All values in this table were calculated with PET-OMAD-S, using UPET. It covers the mean nearest-neighbour distance and surface energy of 15 films with (110) faces that contain oxygen.

| crystal | crystal structure | film | mean nearest-neighbour distance (Å) | surface energy (J/m²) |
|---|---|---|---|---|
| MgCdO2(110) | P4/mmm | 6.9 Å | 2.1693 | 0.595 |
| MgZnO2(110) | P4/mmm | 8.5 Å | 2.1074 | 0.813 |
| ZnO(110) | rock salt | 12.1 Å | 2.0623 | 1.566 |
| Ba2LiOsO6(110) | Fm-3m | 11.4 Å | 2.0596 | 0.660 |
| MgO(110) | rock salt | 7.5 Å | 2.0463 | 2.349 |
| LaTaO4(110) | Cmc2_1 | 3.8 Å | 1.9613 | 0.562 |
| NiO(110) | rock salt | 4.3 Å | 1.9499 | 0.947 |
| RuO2(110) | Pa-3 | 6.8 Å | 1.8909 | 1.910 |
| ZrTiO4(110) | C2/m | 11.0 Å | 1.8774 | 0.773 |
| CsLiCrO4(110) | F-43m | 11.6 Å | 1.8544 | 0.244 |
| In2Ge2O7(110) | C2/m | 16.0 Å | 1.8260 | 0.966 |
| Zn2GeO4(110) | I-42d | 7.6 Å | 1.8058 | 0.926 |
| CaCrO4(110) | I4_1/amd | 7.8 Å | 1.7556 | 0.464 |
| Li2SiO3(110) | Cmc2_1 | 13.7 Å | 1.7034 | 1.587 |
| NbBO4(110) | I4_1/amd | 4.4 Å | 1.5782 | 1.421 |

The data showed no consistent trend between the mean nearest-neighbour distance and the surface energy.